### Results for crystals that contain silicon: minimum optical phonon frequency, density and maximum zone-centre phonon frequency without LO shift

I ran PET-OMAD-S calculations in UPET for 11 crystals that contain silicon, and the table gives the resulting minimum optical phonon frequency, density and maximum zone-centre phonon frequency without LO shift.

```
crystal     structure  min. optical phonon at Γ (cm⁻¹)  density (g/cm³)  max. phonon at Γ, no LO shift (cm⁻¹)
SiSn6C5            Cm                          -386.50            6.103                                1577.4
SiO2            I-42d                           130.50            2.182                                1091.4
HfSi5N8            Pm                            60.89            4.468                                1087.9
WSiO5              Pm                           134.36            5.143                                 999.5
SiO2         P4_2/mnm                           189.92            4.229                                 911.3
ZrSi7Ge4C4       P3m1                           -27.23            4.422                                 753.2
ZrHf3Si4         Pmm2                          -100.14            8.846                                 358.7
Ta2SiGe          Pmmm                          -103.49           12.042                                 355.9
Lu2Ru2SiGe     Pmn2_1                            84.88           10.566                                 350.5
W4SiGe5          Imm2                           -89.42            9.405                                 350.2
Ta3Si           Pm-3n                            85.67           14.562                                 273.4
```

Crystals with a higher density mostly had a lower maximum zone-centre phonon frequency without LO shift. SiSn6C5 and SiO2 (P4_2/mnm) did not fit this. The density of SiSn6C5 was higher (6.103 g/cm³ against 4.229 g/cm³), but its maximum zone-centre phonon frequency without LO shift was higher, 1577.4 cm⁻¹ against 911.3 cm⁻¹. The table of phonon frequencies used negative values to mark imaginary frequencies. A structure with one of these was not stable as it stood.